# Computed band gaps of crystals of three elements

WC calculations in SIESTA gave the band gaps listed here for 9 crystals of three elements. Before these calculations, the structures had been relaxed with r2SCAN+D3(BJ). The mean atomic mass came from the formula, not from the calculations.

```
crystal	structure	mean atomic mass (u)	band gap (eV)
TaW3Se8	Imm2	113.69	0.000
W3SnSe8	Imm2	108.50	0.000
NbW3Se8	Imm2	106.35	0.000
VW3Se8	Imm2	102.85	0.000
CrGeTe3	R-3	101.49	0.347
Hf3Se2S4	P-1	91.29	0.752
Sn3Se2S4	P-1	71.37	0.975
Zr3Se2S4	P-1	62.21	0.568
Ge3Se2S4	P-1	56.01	0.303
```

In most pairs of crystals, the one with the higher mean atomic mass had the smaller band gap. Against this tendency, Hf3Se2S4 had a higher mean atomic mass than Ge3Se2S4 (91.29 u and 56.01 u) but a larger band gap (0.752 eV and 0.303 eV). The 4 crystals that contain tungsten had a mean band gap of 0.000 eV, the others one of 0.589 eV.